# Computed Debye temperature, elastic constant C12 and lattice parameter a: crystals of space group R3m that contain phosphorus

For 16 crystals of space group R3m that contain phosphorus, the Debye temperature, elastic constant C12 and lattice parameter a were calculated with SevenNet-l3i5. The calculations were run in SevenNet, and the results are collected in the table.

| crystal | elastic Debye temperature (K) | C12 (GPa) | a (Å) |
|---|---|---|---|
| AlBP2 | 575.1 | 69 | 3.4852 |
| Al4AsP3 | 456.0 | 58 | 3.9260 |
| Al4InP5 | 433.2 | 47 | 3.9415 |
| GaB3Sb2P2 | 420.8 | 70 | 3.6095 |
| AlGa4AsP4 | 370.3 | 48 | 3.9200 |
| Al2GaIn2P5 | 364.8 | 37 | 4.0064 |
| Ga5AsP4 | 351.8 | 46 | 3.9234 |
| Ga2In3AsP4 | 315.6 | 36 | 4.1241 |
| Al4Sb2AsP | 297.3 | 36 | 4.1623 |
| In4AsP2N | 263.9 | 43 | 4.0885 |
| In7As3P4 | 258.9 | 35 | 4.2777 |
| In5As4P | 229.4 | 35 | 4.3430 |
| CdGeAsP | 212.9 | 40 | 4.1889 |
| GaIn3Sb2P2 | 206.0 | 31 | 4.3473 |
| In2SbP | 204.3 | 30 | 4.4602 |
| In4BiAsP2 | 200.5 | 28 | 4.3676 |

A tendency can be seen for the Debye temperature to be lower in crystals whose lattice parameter a is larger. This does not hold for every pair. Al4AsP3 has a larger lattice parameter a than GaB3Sb2P2 (3.9260 Å against 3.6095 Å), but a higher Debye temperature (456.0 K against 420.8 K). For Al4InP5 and AlGa4AsP4, too, the tendency does not hold. The lattice parameter a of Al4InP5 is larger (3.9415 Å against 3.9200 Å), but a Debye temperature of 433.2 K is calculated for Al4InP5, which is higher than the 370.3 K obtained for AlGa4AsP4. The mean Debye temperature is 416.1 K for the 6 crystals that contain aluminium and 266.4 K for all others.